We calculate the longitudinal speed of sound, minimum optical phonon frequency and volume per atom of 13 crystals of space group P2_1/m with PET-OMAD-S in UPET and collect the values in the table below.

| crystal | longitudinal speed of sound (km/s) | min. optical phonon at Γ (cm⁻¹) | volume per atom (Å³) |
|---|---|---|---|
| Si2CN4 | 11.44 | 125 | 9.01 |
| Cu2AgSn | 3.89 | 64 | 15.30 |
| Si2SnN4 | 7.81 | 93 | 12.35 |
| Zr2SiGe | 5.99 | 124 | 17.80 |
| Nb4CN | 5.98 | 99 | 13.59 |
| In6Se7 | 3.09 | 21 | 25.30 |
| InBiS2 | 3.21 | 36 | 26.18 |
| Hf3CN2 | 5.89 | 107 | 11.66 |
| TaNb | 3.85 | 76 | 17.62 |
| NbMo | 5.41 | 166 | 16.32 |
| In6Te7 | 2.72 | 19 | 29.96 |
| Al6Se7 | 4.44 | 38 | 20.52 |
| ScGaInN3 | 6.98 | 109 | 11.06 |

The minimum optical phonon frequency peaks at 166 cm⁻¹ for NbMo and bottoms out at 19 cm⁻¹ for In6Te7. Crystals with a higher minimum optical phonon frequency mostly have a higher longitudinal speed of sound as well. Compare NbMo with Si2SnN4: NbMo has the higher minimum optical phonon frequency (166 cm⁻¹ versus 93 cm⁻¹) but the lower longitudinal speed of sound (5.41 km/s versus 7.81 km/s). The minimum optical phonon frequency barely separates Si2CN4 (125 cm⁻¹) from Zr2SiGe (124 cm⁻¹), while the longitudinal speed of sound does: 11.44 km/s against 5.99 km/s.